This table covers density of states near the Fermi level, mean nearest-neighbour distance and density for 13 crystals of space group P6_3/mmc. The numbers come from calculations. They were run in VASP with optB88-vdW.

```
crystal  DOS within 0.2 eV of the Fermi level (states/eV per atom)  mean nearest-neighbour distance (Å)  density (g/cm³)
NbMoN2                                                        0.33                                2.186             8.50
Ti3Pb                                                         1.20                                2.895             7.88
TaNi3                                                         0.51                                2.527            12.04
TiGe                                                          0.32                                2.535             4.65
ThRh2                                                         0.29                                2.817            12.55
TaIr3                                                         0.39                                2.760            20.69
AgB                                                           0.23                                2.053             7.52
LiB                                                           0.15                                1.935             1.36
CoPtSi                                                        0.55                                2.429            12.22
Ti3Sn                                                         1.10                                2.901             6.10
MgB                                                           0.25                                2.067             2.19
WMoN2                                                         0.37                                2.179            12.52
PdPtSi                                                        0.47                                2.531            12.25
```

Among these crystals, Ti3Pb has the highest density of states near the Fermi level. LiB has the lowest one. A higher density of states near the Fermi level mostly goes with a larger mean nearest-neighbour distance. The link is not strict. An exception is CoPtSi compared with ThRh2. Its density of states near the Fermi level is higher: 0.55 states/eV per atom versus 0.29 states/eV per atom. Its mean nearest-neighbour distance is smaller: 2.429 Å versus 2.817 Å. Split the table into two groups. The 3 crystals that contain titanium have a mean density of states near the Fermi level of 0.87 states/eV per atom. The rest average 0.35 states/eV per atom.